For 13 crystals that contain tellurium, the elastic constant C11 and longitudinal speed of sound were calculated with PET-OMat-S. The calculations were run in UPET, and the results are collected in the table. It should be kept in mind that some of these crystals exist only on paper. Calculations of this kind do not establish whether they can be made.

```
crystal        structure  C11 (GPa)  longitudinal speed of sound (km/s)
CoCuTeSe             R3m        121                               3.786
PtGeTeS              R3m        111                               3.474
PtTe2               Pa-3        110                               3.332
InTe           rock salt         74                               3.349
Zn5HgTe4Se2         P3m1         71                               3.495
Cd4TeSe2S           P3m1         65                               3.496
Mg2Hg4Te3S3         P3m1         60                               3.090
Hg4TeSeS2           P3m1         59                               2.849
CdHgTeS             P3m1         53                               2.867
Mn2HgTe3           I-4m2         53                               2.915
HgPb2Te2Se        I4/mmm         44                               2.619
CdTe         zinc blende         44                               3.055
GaTlTe2           I4/mcm         30                               2.248
```

In general, the longitudinal speed of sound is higher where the elastic constant C11 is higher. An exception is found for PtTe2 and Cd4TeSe2S: the elastic constant C11 of PtTe2 is higher (110 GPa against 65 GPa), yet its longitudinal speed of sound is lower (3.332 km/s against 3.496 km/s). Among the listed crystals, the elastic constant C11 is highest for CoCuTeSe, at 121 GPa, and lowest for GaTlTe2, at 30 GPa.